### Calculated density, volume per atom, effective electron mass and band gap of crystals that contain indium

This table collects the density, volume per atom, effective electron mass and band gap of 11 crystals that contain indium. The values come from PBE calculations carried out in SIESTA 5.4.2.

| crystal | structure | density (g/cm³) | volume per atom (Å³) | electron mass (mₑ) | band gap (eV) |
|---|---|---|---|---|---|
| MgZn2In2O6 | R3m | 5.416 | 13.399 | 0.18 | 0.9 |
| InCu7O4 | C2/m | 5.858 | 14.731 | 0.25 | 0.5 |
| CsInO2 | P6_3/mmc | 6.577 | 17.654 | 0.28 | 1.8 |
| BaIn2SbP | P6_3mc | 5.219 | 33.069 | 0.28 | 0.4 |
| Sc2GaInO6 | P-3m1 | 4.854 | 12.673 | 0.28 | 1.9 |
| RbInTe2 | I4/mcm | 4.965 | 38.081 | 0.31 | 1.0 |
| YInO3 | R32 | 5.861 | 14.264 | 0.32 | 2.4 |
| InCdS2Br | C2/m | 4.910 | 25.110 | 0.49 | 1.4 |
| Sc3InO6 | Cm | 4.510 | 12.728 | 0.58 | 3.3 |
| CsInCl2 | Cmcm | 3.671 | 36.030 | 0.81 | 1.8 |
| NbInO4 | P2/c | 5.995 | 12.544 | 1.12 | 3.0 |

The effective electron mass and the band gap broadly increase together across the table. InCdS2Br and Sc2GaInO6 depart from this. InCdS2Br has the larger effective electron mass (0.49 mₑ against 0.28 mₑ), yet its band gap is smaller (1.4 eV against 1.9 eV).

Another case concerns CsInCl2 and YInO3. The effective electron mass is larger for CsInCl2 (0.81 mₑ versus 0.32 mₑ), and yet the band gap of CsInCl2 (1.8 eV) is smaller than that of YInO3 (2.4 eV). The largest effective electron mass in the table belongs to NbInO4 (1.12 mₑ), the smallest to MgZn2In2O6 (0.18 mₑ).